## Calculated work function and surface energy of films that contain silicon

The work function and surface energy given below for 11 films that contain silicon were obtained from LDA calculations performed with VASP 6.6.1.

| crystal | crystal structure | film | work function (eV) | surface energy (J/m²) |
|---|---|---|---|---|
| NiSiAs(110) | half-Heusler | 7.9 Å | 4.910 | 0.9 |
| SiPbO4(100) | Pmn2_1 | 7.5 Å | 6.727 | 1.0 |
| LaNiSi(110) | I4_1md | 5.8 Å | 3.528 | 1.4 |
| Si4GeC(010) | Imm2 | 5.4 Å | 4.972 | 1.5 |
| TaSi(0001) | P6_3/mmc | 9.8 Å | 4.792 | 1.5 |
| PtSi(010) | Pnma | 5.4 Å | 5.061 | 1.8 |
| Co2SiGe(001) | P2_1 | 4.5 Å | 4.893 | 2.3 |
| NiSi(100) | Pnma | 5.0 Å | 5.076 | 2.5 |
| WMoSi4(100) | C2/m | 11.7 Å | 4.621 | 2.8 |
| MnFe2Si(110) | Heusler | 5.8 Å | 5.121 | 2.9 |
| Ta2Si(101) | I4/mcm | 7.7 Å | 4.319 | 2.9 |

With a work function of 5.061 eV for PtSi(010) and 5.121 eV for MnFe2Si(110), the two crystals are almost equal in this respect, but the surface energy is 1.8 J/m² for PtSi(010) and 2.9 J/m² for MnFe2Si(110). No clear relation between the work function and the surface energy is apparent in this table.